We calculated the distance to the site's neighbours, density of states near the Fermi level and change in volume per atom of 6 carbon-doped crystals that contain nitrogen with PBE, using Quantum ESPRESSO. The results are listed below.

<table>
<tr><th>crystal</th><th>crystal structure</th><th>defect</th><th>mean distance to neighbours (Å)</th><th>DOS within 0.4 eV of the Fermi level (states/eV per atom)</th><th>change in volume (%)</th></tr>
<tr><td>Cs3Y3N2</td><td>P-62m</td><td>C-doped, cell of 24 atoms</td><td>2.32</td><td>0.93</td><td>0.8</td></tr>
<tr><td>TiN</td><td>rock salt</td><td>C-doped, cell of 32 atoms</td><td>2.11</td><td>0.42</td><td>0.4</td></tr>
<tr><td>HfTiN2</td><td>P4/mmm</td><td>C-doped, cell of 32 atoms</td><td>2.19</td><td>0.40</td><td>0.5</td></tr>
<tr><td>Hf3TiN4</td><td>I4/mmm</td><td>C-doped, cell of 32 atoms</td><td>2.21</td><td>0.35</td><td>0.5</td></tr>
<tr><td>NbN</td><td>NiAs type</td><td>C-doped, cell of 36 atoms</td><td>2.20</td><td>0.24</td><td>0.2</td></tr>
<tr><td>TaN</td><td>NiAs type</td><td>C-doped, cell of 36 atoms</td><td>2.20</td><td>0.20</td><td>0.1</td></tr>
</table>

There is a tendency for the density of states near the Fermi level to be higher when the change in volume per atom is larger. The tendency does not hold for C-doped Hf3TiN4 and C-doped TiN. Although C-doped Hf3TiN4 has a larger change in volume per atom (0.5 % against 0.4 %), its density of states near the Fermi level of 0.35 states/eV per atom is lower than the 0.42 states/eV per atom of C-doped TiN. Of all entries, C-doped Cs3Y3N2 has the largest change in volume per atom (0.8 %) and C-doped TaN the smallest change in volume per atom (0.1 %).